**Calculated maximum zone-centre phonon frequency without LO shift and band gap of crystals of space group P4/mmm**

The following table gives the calculated maximum zone-centre phonon frequency without LO shift and band gap for each of 11 crystals of space group P4/mmm. All values were obtained with PBE+D3(BJ) in VASP.

```
crystal	max. phonon at Γ, no LO shift (cm⁻¹)	band gap (eV)
Cs3HI2	516	3.01
CsPbBr2Cl	159	1.53
Rb3HI2	580	3.22
MgCuO2	717	0.00
CuSe3	290	0.00
Ga2Cu	248	0.00
Na3HI2	910	3.72
K3HI2	651	3.53
GaCuS2	322	0.00
NaLiH2	1080	3.75
AgSe3	212	0.00
```

The series Na3HI2 3.72 eV, K3HI2 3.53 eV, Rb3HI2 3.22 eV, Cs3HI2 3.01 eV differs only in one element, taken from successive rows of the same group. Along it, the band gap decreases throughout. A general tendency may be observed here: the higher the maximum zone-centre phonon frequency without LO shift, the larger, as a rule, the band gap.

One exception is MgCuO2. Its maximum zone-centre phonon frequency without LO shift of 717 cm⁻¹ exceeds the 516 cm⁻¹ of Cs3HI2, while its band gap, at 0.00 eV, is smaller than that of Cs3HI2, at 3.01 eV. A further exception should be recorded. Of CuSe3 and CsPbBr2Cl, it is CuSe3 that has the higher maximum zone-centre phonon frequency without LO shift (290 cm⁻¹, compared with 159 cm⁻¹ for CsPbBr2Cl). Nevertheless, its band gap is smaller, with 0.00 eV for CuSe3 and 1.53 eV for CsPbBr2Cl. The mean band gap is 3.45 eV among the 5 crystals that contain hydrogen and 0.26 eV among the rest.